With SevenNet-l3i5 in SevenNet, the density, mean nearest-neighbour distance and minimum optical phonon frequency were calculated for 8 crystals that contain indium, and the table collects the results. No calculation is needed for the mean atomic mass, which follows from the formula.

<table>
<tr><th>crystal</th><th>structure</th><th>mean atomic mass (u)</th><th>density (g/cm³)</th><th>mean nearest-neighbour distance (Å)</th><th>min. optical phonon at Γ (cm⁻¹)</th></tr>
<tr><td>Mn3In2Re3C2</td><td>P4mm</td><td>97.71</td><td>11.95</td><td>2.1431</td><td>−45.09</td></tr>
<tr><td>Al5In2</td><td>I4/mmm</td><td>52.08</td><td>4.43</td><td>2.9020</td><td>−34.93</td></tr>
<tr><td>Al2In4As3P3</td><td>P3m1</td><td>69.24</td><td>4.42</td><td>2.5322</td><td>32.76</td></tr>
<tr><td>ScInSi2O7</td><td>C2</td><td>29.81</td><td>4.08</td><td>1.7282</td><td>120.58</td></tr>
<tr><td>Na3Ga2In3N6</td><td>P-6</td><td>45.49</td><td>5.04</td><td>2.0504</td><td>63.90</td></tr>
<tr><td>In2CdTe2Se2</td><td>C2</td><td>107.88</td><td>5.26</td><td>2.7146</td><td>43.42</td></tr>
<tr><td>In6Br5Cl</td><td>C2/m</td><td>93.66</td><td>4.79</td><td>3.3120</td><td>−47.13</td></tr>
<tr><td>Al2Ga2InAs5</td><td>Imm2</td><td>68.28</td><td>4.55</td><td>2.5042</td><td>57.08</td></tr>
</table>

- Of the crystals listed, ScInSi2O7 has the highest minimum optical phonon frequency, at 120.58 cm⁻¹, and In6Br5Cl the lowest minimum optical phonon frequency, at −47.13 cm⁻¹.
- On the whole, the mean nearest-neighbour distance falls as the minimum optical phonon frequency rises, though not in every case.
- A counterexample is In2CdTe2Se2, whose minimum optical phonon frequency of 43.42 cm⁻¹ is higher than the −45.09 cm⁻¹ of Mn3In2Re3C2, while its mean nearest-neighbour distance, 2.7146 Å, is larger than the 2.1431 Å found for Mn3In2Re3C2.

The table reports imaginary frequencies with a negative sign. Any such mode means that the structure, as given, is not stable. Some of these crystals exist only on paper, and calculations of this kind cannot show whether all of them can be made.